Listed here are 11 crystals that contain silver with their density of states near the Fermi level and mean nearest-neighbour distance. These are calculated values, obtained with vdW-DF-cx in VASP, not measurements. The mean atomic mass needs no calculation of this kind, since it is fixed by the formula of each crystal.

```
crystal,structure,mean atomic mass (u),DOS within 0.2 eV of the Fermi level (states/eV per atom),mean nearest-neighbour distance (Å)
TiAg,CsCl type,77.87,0.98,2.80
AgPd,R-3m,107.15,0.47,2.80
AgAu2Sn,P-6m2,155.13,0.46,2.78
Cu2AgSn,P-6m2,88.42,0.43,2.53
Cu4AgSn,F-43m,80.13,0.39,2.60
AgPd2Sn,P-6m2,109.86,0.36,2.69
LiAg2,cubic Laves,74.23,0.32,2.87
Ag2AuSn,P-6m2,132.85,0.29,2.89
CuAg,R-3m,85.71,0.28,2.69
NaAg2,cubic Laves,79.58,0.28,2.95
Zn2AgAu,Heusler,108.90,0.24,2.71
```

The highest density of states near the Fermi level in the table belongs to TiAg (0.98 states/eV per atom). The lowest density of states near the Fermi level belongs to Zn2AgAu (0.24 states/eV per atom). No clear connection between the mean nearest-neighbour distance and the density of states near the Fermi level can be seen in these data.